The table lists the band gap and effective hole mass of 8 crystals that contain yttrium, calculated with PBEsol in FLEUR. Before these calculations, PBE relaxes the crystal structures. The mean atomic mass is not a result of the calculations but follows from the formula.

<table>
<tr><th>crystal</th><th>mean atomic mass (u)</th><th>band gap (eV)</th><th>hole mass (mₑ)</th></tr>
<tr><td>YGa2N3 (P-3m1)</td><td>45</td><td>1.056</td><td>0.7</td></tr>
<tr><td>YTlO3 (R32)</td><td>68</td><td>0.989</td><td>2.1</td></tr>
<tr><td>Cs2YAgCl6 (Fm-3m)</td><td>68</td><td>3.547</td><td>0.9</td></tr>
<tr><td>Y4TeSeO4 (Cmmm)</td><td>63</td><td>1.553</td><td>0.5</td></tr>
<tr><td>YAlN2 (P4/mmm)</td><td>36</td><td>0.318</td><td>0.2</td></tr>
<tr><td>Y2ScAlN4 (I4/mmm)</td><td>38</td><td>0.370</td><td>0.4</td></tr>
<tr><td>YAlGaN3 (Imm2)</td><td>38</td><td>1.324</td><td>0.4</td></tr>
<tr><td>YInN2 (R-3m)</td><td>58</td><td>1.407</td><td>0.6</td></tr>
</table>

The effective hole mass peaks at 2.1 mₑ for YTlO3 and bottoms out at 0.2 mₑ for YAlN2. Crystals with a larger effective hole mass mostly have a higher mean atomic mass as well. YGa2N3 and Y4TeSeO4 go against this tendency: YGa2N3 has the larger effective hole mass (0.7 mₑ against 0.5 mₑ), yet its mean atomic mass is lower (45 u against 63 u). Crystals that contain nitrogen (5 of them) reach a mean effective hole mass of 0.5 mₑ, against 1.2 mₑ for the rest.

These results say nothing about whether every crystal here can actually be made. Some are known only from calculations.